Films with (11-20) faces that contain carbon: density of states near the Fermi level and surface energy

So what's in the table: 8 films with (11-20) faces that contain carbon, with density of states near the Fermi level and surface energy for each, worked out using PBE in GPAW.

| crystal | crystal structure | film | DOS within 0.2 eV of the Fermi level (states/eV per atom) | surface energy (J/m²) |
|---|---|---|---|---|
| Ge2SnPb3C2(11-20) | P3m1 | 10.3 Å | 0.31 | 0.44 |
| WSiC2(11-20) | R3m | 7.8 Å | 0.41 | 1.91 |
| SiGeC(11-20) | P3m1 | 8.3 Å | 0.32 | 0.74 |
| Si3C(11-20) | R3m | 5.1 Å | 0.38 | 1.02 |
| HfNbC2(11-20) | R-3m | 6.4 Å | 0.44 | 3.27 |
| TaC(11-20) | WC type | 10.7 Å | 0.61 | 2.52 |
| ZrWC(11-20) | P3m1 | 7.9 Å | 0.72 | 2.61 |
| ZrHfCN(11-20) | P3m1 | 4.8 Å | 0.60 | 2.77 |

The highest density of states near the Fermi level in the table belongs to ZrWC(11-20), at 0.72 states/eV per atom, and the lowest to Ge2SnPb3C2(11-20), at 0.31 states/eV per atom. In most cases, a crystal with a higher density of states near the Fermi level also has a higher surface energy. One exception is TaC(11-20) against HfNbC2(11-20): TaC(11-20) has the higher density of states near the Fermi level (0.61 states/eV per atom versus 0.44 states/eV per atom), but its surface energy is lower, 2.52 J/m² versus 3.27 J/m². If you split off the 3 crystals that contain silicon, their average density of states near the Fermi level is 0.37 states/eV per atom, compared with 0.54 states/eV per atom for the others.